Minimum optical phonon frequency, volume per atom and maximum zone-centre phonon frequency without LO shift of crystals that contain gallium

For 10 crystals that contain gallium I computed the minimum optical phonon frequency, volume per atom and maximum zone-centre phonon frequency without LO shift with MACE-MPA-0. The calculations were carried out in MACE, and the table summarizes the results.

| crystal | structure | min. optical phonon at Γ (cm⁻¹) | volume per atom (Å³) | max. phonon at Γ, no LO shift (cm⁻¹) |
|---|---|---|---|---|
| GaGeSbSe4 | I-4m2 | −77.1 | 24.503 | 148.9 |
| Zn2GaAgTe4 | I-42m | 40.4 | 30.764 | 190.9 |
| GaIn2SbAs2 | I-4m2 | 48.6 | 29.800 | 215.5 |
| LaGa2 | P6/mmm | 40.8 | 24.179 | 223.0 |
| SrAlGaTe4 | I222 | 28.9 | 34.232 | 292.4 |
| GaBAs2 | R3m | 85.3 | 18.805 | 383.0 |
| Ga4P3N | Amm2 | 83.4 | 18.409 | 414.8 |
| Al2GaAsN2 | Imm2 | 125.7 | 13.941 | 559.7 |
| Ga2CdO4 | spinel | 122.0 | 11.872 | 669.9 |
| LuGaO3 | cubic perovskite | −178.7 | 10.969 | 748.9 |

The volume per atom ranges from 10.969 Å³ for LuGaO3 to 34.232 Å³ for SrAlGaTe4. As a rule, though not without exception, a crystal with a larger volume per atom has a lower maximum zone-centre phonon frequency without LO shift here. I find a departure from this tendency in SrAlGaTe4 and GaGeSbSe4. The volume per atom is 34.232 Å³ for SrAlGaTe4 and 24.503 Å³ for GaGeSbSe4, so it is larger for SrAlGaTe4, yet the maximum zone-centre phonon frequency without LO shift of SrAlGaTe4, 292.4 cm⁻¹, is higher than the 148.9 cm⁻¹ of GaGeSbSe4.

In the phonon table, I list imaginary frequencies as negative numbers. Any negative entry therefore indicates that the structure is not stable in this form.